## Table of mean nearest-neighbour distance, Debye temperature and heat capacity at 300 K for crystals that contain silicon

Below are the mean nearest-neighbour distance, Debye temperature and heat capacity at 300 K for 13 crystals that contain silicon. All values were calculated with PET-OMAD-S using UPET 0.3.1.

| crystal | structure | mean nearest-neighbour distance (Å) | elastic Debye temperature (K) | isobaric heat capacity at 300 K (J/(K·mol of atoms)) |
|---|---|---|---|---|
| Si3Sn | P-4m2 | 2.4302 | 363.1 | 21.5 |
| SrLaCu4Si4 | Cmmm | 2.5513 | 420.9 | 23.4 |
| ZrHfNi4Si4 | Cmmm | 2.3711 | 410.2 | 22.2 |
| HfNiRuSi2 | I-4m2 | 2.4252 | 418.6 | 22.0 |
| VCoSi | half-Heusler | 2.3233 | 587.7 | 21.3 |
| SiC | P6_3mc | 1.8861 | 1112.3 | 13.7 |
| ZrNi2Si2 | I4/mmm | 2.3751 | 449.6 | 22.2 |
| NaAlSi | P4/nmm | 2.7449 | 387.1 | 23.3 |
| SiGeO4 | I-4 | 1.6496 | 398.5 | 16.5 |
| SrSi | Cmcm | 2.8421 | 308.7 | 24.0 |
| Si7Sn | P-4m2 | 2.3900 | 431.9 | 20.8 |
| Mg4SiSn | P4/mmm | 2.7980 | 366.1 | 23.7 |
| W3Si | Pm-3n | 2.5233 | 380.4 | 23.2 |

Looking at the Debye temperature column, the highest value belongs to SiC (1112.3 K) and the lowest to SrSi (308.7 K). A higher Debye temperature mostly goes with a smaller mean nearest-neighbour distance in this table. Against this tendency, ZrNi2Si2 has a higher Debye temperature than SiGeO4 (449.6 K against 398.5 K) and still a larger mean nearest-neighbour distance (2.3751 Å against 1.6496 Å). Calculations of this kind do not show whether all of these crystals can be made, and some of them exist only on paper.